**Crystals that contain iridium: net spin moments per atom**

We calculated the net spin moments per atom of 11 crystals that contain iridium with PBE+U, using VASP, and collected the results in the table. The mean atomic mass is not a calculated result. It follows directly from the formula.

\begin{tabular}{lrr}
\hline
crystal & mean atomic mass (u) & net moment per atom (μB) \\
\hline
Eu4CdIr (F-43m) & 152.1 & 4.83 \\
Gd3IrRu (P6\_3/m) & 153.0 & 4.39 \\
EuInIr (Pnma) & 153.0 & 2.35 \\
Gd2IrSi3 (P6/mmm) & 98.5 & 1.78 \\
Eu6Ir6P17 (I-43m) & 89.4 & 1.42 \\
EuIr2As2 (P3\_221) & 137.2 & 1.40 \\
EuIr9P5 (P6\_3/mmc) & 135.8 & 0.47 \\
Ca2CrIrO6 (P-1) & 42.0 & 0.32 \\
Ca3CrIr2O9 (Cmcm) & 46.7 & 0.18 \\
MnFeIr2O6 (C2/m) & 59.1 & 0.04 \\
EuIn2Ir4Ge4 (I-42m) & 131.0 & 0.00 \\
\hline
\end{tabular}

Eu4CdIr has the largest net spin moment per atom, 4.83 μB, and EuIn2Ir4Ge4 the smallest, 0.00 μB. In most cases a crystal with a larger net spin moment per atom than another also has a higher mean atomic mass. One pair that goes against it is Ca2CrIrO6 (net spin moment per atom 0.32 μB, mean atomic mass 42.0 u) and EuIn2Ir4Ge4 (net spin moment per atom 0.00 μB, mean atomic mass 131.0 u). Ca2CrIrO6 has the larger net spin moment per atom, yet its mean atomic mass is lower. With 1.42 μB and 1.40 μB, Eu6Ir6P17 and EuIr2As2 are close in net spin moment per atom, yet their mean atomic mass is quite different, 89.4 u and 137.2 u. Mean net spin moment per atom: 0.18 μB for the 3 crystals that contain oxygen, 2.08 μB for all others.